For 15 crystals of four elements, the minimum direct gaps given below were obtained from r2SCAN+D3(BJ) calculations performed with GPAW. The structures entering these calculations had been optimized with r2SCAN. The mean atomic mass was obtained from the formula and not from the calculations.

\begin{tabular}{lrrr}
\hline
crystal & structure & minimum direct gap (eV) & mean atomic mass (u) \\
\hline
ZnCdHgTe3 & P3m1 & 0.57 & 126.9 \\
Zn2Cd4Te5Se & Pmm2 & 1.14 & 108.1 \\
K2GeSnI6 & Pm & 2.33 & 103.1 \\
Mg2AlAuTe4 & I-42m & 1.68 & 97.9 \\
NaMg2AlTe4 & I-42m & 2.88 & 76.1 \\
Zn2CdSeS2 & P3m1 & 1.68 & 64.4 \\
Rb2AgSbCl6 & Fm-3m & 2.66 & 61.3 \\
Al2TeSeS & Cc & 3.19 & 58.5 \\
AlGa2In3P6 & Cm & 1.41 & 58.1 \\
Al2Ga4As3P3 & P3m1 & 1.28 & 54.2 \\
Al2Ga4As3P3 & Pm & 1.71 & 54.2 \\
Al2InAsP2 & Cm & 2.02 & 50.9 \\
AlGaInP3 & Cm & 2.03 & 50.7 \\
Al6SbAs3P2 & P3m1 & 0.95 & 47.5 \\
CsZnAs3O6 & R3 & 3.52 & 47.2 \\
\hline
\end{tabular}

In the present data, the minimum direct gap gives no reliable indication of the mean atomic mass.